**Crystals that contain indium, calculated band gaps**

This table holds calculated band gaps of 17 crystals that contain indium. Method: B3LYP, program: the unnamed code. Structures had been relaxed with PBE before these calculations. The atomic mass column is taken from the chemical formula alone.

| crystal | structure | band gap (eV) | mean atomic mass (u) |
|---|---|---|---|
| AlInSiGeO7 | P1 | 4.9 | 32 |
| Sc4AlInN6 | Cmmm | 2.0 | 34 |
| ScInSiGeO7 | P1 | 5.1 | 34 |
| In2Si2O7 | C2/m | 4.7 | 36 |
| AlGa2InO6 | Cm | 4.2 | 38 |
| Sc2InN3 | I4/mmm | 2.1 | 41 |
| ScInO3 | R3c | 4.5 | 42 |
| Ga3InO6 | Cm | 3.7 | 42 |
| Y2Sc3InN6 | Pm | 2.6 | 43 |
| GdSc4In3O12 | P3m1 | 2.8 | 44 |
| GdSc2InO6 | P-3m1 | 3.8 | 46 |
| Gd3Sc4InO12 | P3m1 | 3.7 | 48 |
| In5BN6 | Pmm2 | 0.9 | 56 |
| InAgO2 | P6_3/mmc | 1.9 | 64 |
| AlGa2In2As2P3 | Cm | 1.7 | 64 |
| Al3In3Sb2AsP3 | P31m | 0.8 | 70 |
| AlGa4InAs6 | C222 | 1.2 | 73 |

Band gap ranges from 0.8 eV for Al3In3Sb2AsP3 to 5.1 eV for ScInSiGeO7. The mean atomic mass and the band gap tend to move in opposite directions: a higher mean atomic mass mostly comes with a smaller band gap. Compare GdSc2InO6 and Sc4AlInN6: the mean atomic mass is higher for GdSc2InO6 (46 u, against 34 u), but the band gap is larger (3.8 eV, against 2.0 eV). Split by whether they contain silicon, the crystals give mean band gap values of 4.9 eV (3 crystals) and 2.6 eV (the rest).